**Debye temperature and bulk modulus of crystals of space group Imm2 that contain germanium**

What the table holds is the Debye temperature and bulk modulus of 11 crystals of space group Imm2 that contain germanium, and every value comes from a PBEsol calculation run in the unnamed code.

| crystal | elastic Debye temperature (K) | bulk modulus (GPa) |
|---|---|---|
| Ge3Sn2C | 306.6 | 69.2 |
| SiGe | 450.4 | 81.2 |
| Cu2GeTe3 | 219.5 | 58.4 |
| Si5Ge7Sn2 | 369.1 | 70.1 |
| Ag2GeTeS2 | 197.8 | 58.5 |
| W4Si3Ge5 | 516.4 | 205.7 |
| Zr3Mn3Ir3SiGe2 | 363.9 | 221.9 |
| Zr3Ge3N8 | 489.3 | 182.4 |
| W4SiGe7 | 478.5 | 196.1 |
| Cu2GeTeS2 | 297.2 | 75.0 |
| Zr3Mn3Ir3Si2Ge | 376.4 | 226.5 |

Broadly, crystals with a higher bulk modulus also have a higher Debye temperature, though not every pair follows this. One exception is Zr3Mn3Ir3SiGe2 against SiGe: Zr3Mn3Ir3SiGe2 has the higher bulk modulus (221.9 GPa against 81.2 GPa), yet its Debye temperature is lower, 363.9 K against 450.4 K.

A further pair goes against the trend. Comparing Zr3Mn3Ir3Si2Ge with Zr3Ge3N8, the bulk modulus is 226.5 GPa against 182.4 GPa, so Zr3Mn3Ir3Si2Ge has the higher bulk modulus, while its Debye temperature comes out lower: 376.4 K against 489.3 K. Of all the crystals here, Zr3Mn3Ir3Si2Ge gives the highest bulk modulus, 226.5 GPa, and Cu2GeTe3 the lowest bulk modulus, 58.4 GPa.

So keep in mind that some of these crystals exist only on paper. Calculations of this kind cannot say whether all of them can be made.